Calculated values: ionisation energy, minimum direct gap and electron affinity of films with (11-20) faces

The table below lists the ionisation energy, minimum direct gap and electron affinity of 11 films with (11-20) faces, calculated with RPBE in GPAW. Structural relaxation preceded the calculations and was carried out with PBEsol.

| crystal | crystal structure | film | ionisation energy (eV) | minimum direct gap (eV) | electron affinity (eV) |
|---|---|---|---|---|---|
| GaInAsN(11-20) | P3m1 | 5.4 Å | 4.63 | 0.792 | 4.378 |
| GaBP2(11-20) | P3m1 | 7.0 Å | 4.99 | 1.278 | 3.956 |
| In3AsP2(11-20) | P3m1 | 8.4 Å | 5.04 | 1.235 | 3.806 |
| In2SbAs(11-20) | P3m1 | 8.9 Å | 4.81 | 1.048 | 3.765 |
| CdZnS2(11-20) | P3m1 | 7.9 Å | 6.10 | 2.340 | 3.755 |
| Sn2PbTe2Se(11-20) | P3m1 | 8.8 Å | 4.41 | 0.785 | 3.740 |
| B2SbAs(11-20) | R3m | 3.5 Å | 4.84 | 1.491 | 3.709 |
| Mg2AsCl(11-20) | R3m | 4.4 Å | 5.36 | 2.176 | 3.441 |
| GaAlN2(11-20) | – | 8 Å, Ga at the surface | 5.58 | 2.228 | 3.355 |
| Zn3Te2Se(11-20) | P3m1 | 8.4 Å | 5.22 | 1.948 | 3.271 |
| MgZnSe2(11-20) | R3m | 4.1 Å | 6.00 | 2.839 | 3.159 |

Of the crystals listed, MgZnSe2(11-20) has the largest minimum direct gap, at 2.839 eV, and Sn2PbTe2Se(11-20) has the smallest, at 0.785 eV. In most cases, a crystal with a higher ionisation energy than another also has the larger minimum direct gap of the two. Compared with B2SbAs(11-20), In3AsP2(11-20) has a higher ionisation energy (5.04 eV versus 4.84 eV) but a smaller minimum direct gap (1.235 eV versus 1.491 eV), contrary to the general pattern. For the 3 crystals that contain zinc, the mean minimum direct gap comes to 2.376 eV, whereas the other crystals average 1.379 eV.